Worked example with crystals of two elements: effective electron masses

Below you will find 9 crystals of two elements. Their effective electron masses were calculated with WC, and SIESTA 5.4.2 was the program used. Before these calculations, the crystal structures had been relaxed with r2SCAN. Keep in mind that the mean atomic mass needs no calculation of this kind, since the formula already fixes it.

<table>
<tr><th>crystal</th><th>electron mass (mₑ)</th><th>mean atomic mass (u)</th></tr>
<tr><td>SnO2 (P6_222)</td><td>0.337</td><td>50</td></tr>
<tr><td>GeO2 (P6_222)</td><td>0.381</td><td>35</td></tr>
<tr><td>TiO2 (P6_222)</td><td>1.129</td><td>27</td></tr>
<tr><td>Sr2Si (Pnma)</td><td>0.154</td><td>68</td></tr>
<tr><td>WO3 (P4/ncc)</td><td>0.252</td><td>58</td></tr>
<tr><td>Sr3P4 (Fdd2)</td><td>0.693</td><td>55</td></tr>
<tr><td>CO2 (P6_222)</td><td>1.152</td><td>15</td></tr>
<tr><td>Sr2Ge (Pnma)</td><td>0.111</td><td>83</td></tr>
<tr><td>SiO2 (P6_222)</td><td>0.680</td><td>20</td></tr>
</table>

Looking down the column, CO2 has the largest effective electron mass in the table (1.152 mₑ), while Sr2Ge has the smallest (0.111 mₑ). As a general pattern, the effective electron mass tends to be smaller where the mean atomic mass is higher. Some crystals may not follow it.

Not every pair follows it. Compare Sr3P4 and GeO2: the mean atomic mass of Sr3P4 is 55 u, that of GeO2 is 35 u, but for the effective electron mass we find 0.693 mₑ for Sr3P4 and 0.381 mₑ for GeO2, so the effective electron mass of Sr3P4 is larger. Here is another way to group the data. Taking only the 6 crystals that contain oxygen, the mean effective electron mass is 0.655 mₑ. All the others give 0.319 mₑ.